Listed here are 11 crystals of space group P-3m1 that contain carbon together with their mean nearest-neighbour distance, elastic constant C12 and elastic constant C11. All values were obtained from PET-OMat-S calculations carried out in UPET.

\begin{tabular}{lrrr}
\hline
crystal & mean nearest-neighbour distance (Å) & C12 (GPa) & C11 (GPa) \\
\hline
Ta5AlC6 & 2.220 & 175 & 518 \\
LiHgB2C2 & 1.922 & 154 & 477 \\
Zr2VCN2 & 2.228 & 138 & 391 \\
Ta3Al2W3C4 & 2.269 & 125 & 365 \\
TaV5Si2C4 & 2.142 & 117 & 373 \\
VCr5C4 & 1.965 & 107 & 376 \\
Hf4Sn2CN & 2.462 & 92 & 224 \\
Lu2MgC2 & 2.457 & 87 & 182 \\
Hf8Al4CN3 & 2.426 & 71 & 269 \\
Cs4AuRhC4 & 2.263 & 19 & 29 \\
Cs4AgRhC4 & 2.267 & 19 & 28 \\
\hline
\end{tabular}

Crystals with a higher elastic constant C11 generally have a higher elastic constant C12 as well. Against this tendency, the elastic constant C12 of VCr5C4 is lower than that of Ta3Al2W3C4, 107 GPa as opposed to 125 GPa, even though VCr5C4 has the higher elastic constant C11 of the two (376 GPa as opposed to 365 GPa).